## The formation energy, linear thermal expansion coefficient at 300 K and volume per atom of some crystals that contain boron

This table covers 6 crystals that contain boron. For each one it gives the formation energy, linear thermal expansion coefficient at 300 K and volume per atom. We calculated these with PBE, using Quantum ESPRESSO.

| crystal | structure | formation energy (eV/atom) | linear thermal expansion at 300 K (×10⁻⁶/K) | volume per atom (Å³) |
|---|---|---|---|---|
| B2AsN | P-4m2 | 0.12 | 6 | 9.690 |
| TiB2 | P6/mmm | -1.06 | 5 | 8.550 |
| BAs | zinc blende | -0.01 | 4 | 13.987 |
| BP | zinc blende | -0.43 | 3 | 11.753 |
| BN | wurtzite | -1.19 | 2 | 5.967 |
| BN | zinc blende | -1.20 | 2 | 5.951 |

There is a trend in the table. Crystals with a higher formation energy tend to have a larger linear thermal expansion coefficient at 300 K. The trend does not hold for BAs and TiB2. BAs has a formation energy of -0.01 eV/atom and TiB2 one of -1.06 eV/atom. Still, the linear thermal expansion coefficient at 300 K of BAs is smaller: 4 ×10⁻⁶/K against 5 ×10⁻⁶/K. We can follow one element down its group: BN (zinc blende) 2 ×10⁻⁶/K, BP 3 ×10⁻⁶/K, BAs 4 ×10⁻⁶/K. The linear thermal expansion coefficient at 300 K grows from each crystal to the next.